**Calculated density of states near the Fermi level and defect formation energy of point defects in crystals that contain molybdenum**

The table below gives the density of states near the Fermi level and defect formation energy of 11 point defects in crystals that contain molybdenum. All values come from PBE calculations carried out in VASP.

| crystal | crystal structure | defect | DOS within 0.4 eV of the Fermi level (states/eV per atom) | defect formation energy (eV) |
|---|---|---|---|---|
| Mo3PC2 | R32 | Mo vacancy, cell of 23 atoms | 0.40 | 4.0 |
| TiMoC | P3m1 | Mo vacancy, cell of 26 atoms | 0.62 | 3.9 |
| MoC | WC type | C interstitial, cell of 37 atoms | 0.22 | 3.6 |
| MoB2 | R-3m | B vacancy (site 1 of 2), cell of 23 atoms | 0.36 | 2.0 |
| TiCo6Mo | P-6m2 | Co vacancy (site 1 of 2), cell of 23 atoms | 1.17 | 1.9 |
| Al2Mo | P4/mmm | Mo vacancy, cell of 35 atoms | 0.49 | 1.7 |
| Li4Fe3MoP4 | Amm2 | Li vacancy (next to 4 Fe and 5 P), cell of 23 atoms | 0.54 | 1.6 |
| Al5CuWMo | P4/mmm | Al-on-W antisite, cell of 32 atoms | 0.33 | 1.5 |
| NbWMoSi6 | Fmm2 | B interstitial, cell of 28 atoms | 0.19 | 1.0 |
| CuIrMo6 | P4/mmm | Ir-on-Mo antisite (next to 4 Cu and 8 Mo), cell of 32 atoms | 0.85 | −0.7 |
| TaMoN2 | P-3m1 | Ta-on-Mo antisite, cell of 36 atoms | 0.38 | −1.2 |

For the defect formation energy, the Mo vacancy in Mo3PC2 marks the upper end of the table at 4.0 eV, and the Ta-on-Mo antisite in TaMoN2 marks the lower end at −1.2 eV. In this table the density of states near the Fermi level and the defect formation energy show no clear relation. If we separate the 3 crystals that contain carbon from the rest, their mean defect formation energy is 3.8 eV, against 1.0 eV for the remainder. The defect energies refer to neutral defects, with atoms exchanged against the pure elements.